For 15 crystals that contain tin, density of states near the Fermi level, mean nearest-neighbour distance and density were computed using optB88-vdW in CP2K, and the results are collected below. Mean atomic mass follows from the chemical formula alone and is given for comparison.

| crystal | structure | mean atomic mass (u) | DOS within 0.2 eV of the Fermi level (states/eV per atom) | mean nearest-neighbour distance (Å) | density (g/cm³) |
|---|---|---|---|---|---|
| Ni3Sn | I4/mmm | 73.70 | 0.691 | 2.627 | 9.25 |
| YPd2Sn | Heusler | 105.11 | 0.533 | 2.959 | 8.76 |
| CaSn | Cmcm | 79.39 | 0.504 | 3.125 | 4.26 |
| LuPd2Sn | Heusler | 126.63 | 0.462 | 2.923 | 10.93 |
| SrSn2Sb2 | P-3m1 | 113.71 | 0.461 | 3.143 | 5.28 |
| NbSnSe4 | C2/m | 87.92 | 0.459 | 2.664 | 5.65 |
| AgAuPd2Sn | P3m1 | 127.28 | 0.448 | 2.731 | 10.64 |
| In3Pt2Sn | R3m | 142.22 | 0.405 | 2.819 | 10.12 |
| Pd3Sn | I4/mmm | 109.49 | 0.378 | 2.849 | 10.76 |
| Hf2SnC | P6_3/mmc | 121.93 | 0.356 | 2.481 | 11.54 |
| WSnSe4 | P3m1 | 103.07 | 0.312 | 2.664 | 6.92 |
| WSnSe2S2 | P3m1 | 87.44 | 0.273 | 2.575 | 6.39 |
| ZnCuSn2O4 | P4mm | 53.79 | 0.244 | 2.074 | 5.18 |
| Si3SnPbC3 | R3m | 55.77 | 0.211 | 2.078 | 5.88 |
| SiGe2Sn | Fmm2 | 73.01 | 0.055 | 2.499 | 4.37 |

Between CaSn (4.26 g/cm³) and Hf2SnC (11.54 g/cm³) lies the whole spread of density in this table. A higher density tends to come with a higher mean atomic mass in this set.

Ni3Sn and SrSn2Sb2 go against this: Ni3Sn has the higher density (9.25 g/cm³ against 5.28 g/cm³), yet its mean atomic mass is lower, 73.70 u against 113.71 u. More room per atom (35.8 Å³ against 13.2 Å³) makes SrSn2Sb2 less dense than Ni3Sn, even though its atoms are heavier. That follows from density being mean atomic mass divided by volume per atom. For SrSn2Sb2 the density is 5.28 g/cm³ and for ZnCuSn2O4 it is 5.18 g/cm³, nearly equal. The mean atomic mass, however, is 113.71 u for SrSn2Sb2 and 53.79 u for ZnCuSn2O4. Mean density: 10.27 g/cm³ for the 4 crystals that contain palladium, 6.80 g/cm³ for all others.